# Table of maximum atomic spin moments for crystals of space group P4/nmm

This table holds calculated maximum atomic spin moments for 10 crystals of space group P4/nmm. The method is PBE, and the program is GPAW. The crystal structures were relaxed beforehand with PBEsol, a different method from the one used here. Mean atomic mass comes straight from the formula, not from the calculations.

```
crystal  max. spin moment of an atom (μB)  mean atomic mass (u)
LiMnAs                                1.6                 45.60
SrMnP2                                1.9                 51.13
KCrAs                                 1.8                 55.34
FeCo                                  2.4                 57.39
CoCu                                  1.5                 61.24
MnZnAs                                2.8                 65.08
MnFeSb                                3.1                 77.51
SrMnIn2                               3.4                 93.05
SrMnPb2                               3.5                139.24
SrMnBi2                               3.6                140.13
```

The maximum atomic spin moment ranges from 1.5 μB for CoCu up to 3.6 μB for SrMnBi2. Crystals with a larger maximum atomic spin moment mostly have a higher mean atomic mass too. Compare SrMnP2 and CoCu. The maximum atomic spin moment of SrMnP2 is larger, 1.9 μB against 1.5 μB, but its mean atomic mass is lower: 51.13 u against 61.24 u. The 7 crystals that contain manganese have a mean maximum atomic spin moment of 2.8 μB. The others average 1.9 μB.